Table of formation energy, Fermi velocity and density of states near the Fermi level for crystals of two elements

This section records the formation energy, Fermi velocity and density of states near the Fermi level calculated for 7 crystals of two elements. All values came from r2SCAN calculations carried out in VASP.

| crystal | structure | formation energy (eV/atom) | mean Fermi velocity (×10⁵ m/s) | DOS within 0.2 eV of the Fermi level (states/eV per atom) |
|---|---|---|---|---|
| NiSi | P6_3/mmc | 0.025 | 7.76 | 0.4 |
| LaI2 | fluorite | -1.546 | 1.38 | 1.9 |
| LaCu2 | P6/mmm | -0.207 | 5.62 | 0.6 |
| SnPb | P4/mmm | 0.160 | 12.35 | 0.6 |
| AlRu | NiAs type | -0.416 | 5.04 | 0.6 |
| TaW | Cmme | -0.040 | 6.00 | 0.7 |
| LaCd | CsCl type | -0.380 | 2.96 | 1.3 |

The Fermi velocity and the formation energy generally rose together: a higher Fermi velocity mostly went with a higher formation energy. One exception was AlRu, whose Fermi velocity of 5.04 ×10⁵ m/s was higher than the 2.96 ×10⁵ m/s of LaCd, while its formation energy, -0.416 eV/atom, was lower than that of LaCd, -0.380 eV/atom. Splitting the table gave a mean formation energy of -0.711 eV/atom for the 3 crystals that contain lanthanum and of -0.068 eV/atom for the others.